This table holds calculated values, not measured ones: the mean nearest-neighbour distance and formation energy of 7 crystals of space group C2/m, obtained with PBEsol in VASP. Unlike the other columns, the mean atomic mass follows from the formula alone.

| crystal | mean nearest-neighbour distance (Å) | formation energy (eV/atom) | mean atomic mass (u) |
|---|---|---|---|
| Mg4Ni3 | 2.460 | -0.03 | 39.04 |
| Zn2Al3 | 2.777 | 0.02 | 42.34 |
| Li2Cu2AgCl5 | 2.323 | -0.96 | 42.61 |
| KCu3S2 | 2.401 | -0.50 | 48.98 |
| ZrMoN2 | 2.174 | -1.10 | 53.80 |
| Zr3Hf2Ti2N7 | 2.177 | -1.94 | 58.89 |
| Cs4NiPdAs4 | 2.812 | -0.48 | 99.64 |

On the whole, the mean nearest-neighbour distance is larger where the formation energy is higher, though not in every case. Mg4Ni3 and Cs4NiPdAs4 go against this: with -0.03 eV/atom against -0.48 eV/atom, Mg4Ni3 has the higher formation energy, while its mean nearest-neighbour distance (2.460 Å) is smaller than that of Cs4NiPdAs4 (2.812 Å). The formation energy ranges from -1.94 eV/atom for Zr3Hf2Ti2N7 to 0.02 eV/atom for Zn2Al3.